The table lists the effective electron mass and minimum direct gap of 7 crystals that contain aluminium, calculated with mTASK in VASP 6.6.1. The crystal structures used here had previously been relaxed with HSE06. The mean atomic mass listed in the table is obtained from the formula and does not depend on the calculations.

| crystal | electron mass (mₑ) | mean atomic mass (u) | minimum direct gap (eV) |
|---|---|---|---|
| AlAuHg2S4 (I-42m) | 0.160 | 94 | 1.0 |
| AlAgHg2S4 (I-42m) | 0.208 | 83 | 1.6 |
| NaAlHg2S4 (I-42m) | 0.233 | 72 | 2.3 |
| ZrAl2PbO6 (R32) | 1.344 | 45 | 3.8 |
| ZnAlPS (R3m) | 0.370 | 39 | 3.8 |
| SrZrAl2O6 (R32) | 1.416 | 33 | 4.8 |
| AlCuO2 (R-3m) | 0.726 | 31 | 3.4 |

Effective electron mass and minimum direct gap are positively correlated in this set: crystals whose effective electron mass is larger mostly have a larger minimum direct gap. AlCuO2 and ZnAlPS run counter to this tendency. With 0.726 mₑ, AlCuO2 has a larger effective electron mass than ZnAlPS with 0.370 mₑ, but a smaller minimum direct gap: 3.4 eV compared with 3.8 eV. Among the entries, 4 crystals contain sulfur. Their mean effective electron mass is 0.243 mₑ, against 1.162 mₑ for the rest of the table. The effective electron mass ranges from 0.160 mₑ for AlAuHg2S4 to 1.416 mₑ for SrZrAl2O6. Whether each of these crystals can actually be made is not established by such calculations. Some are known only on paper.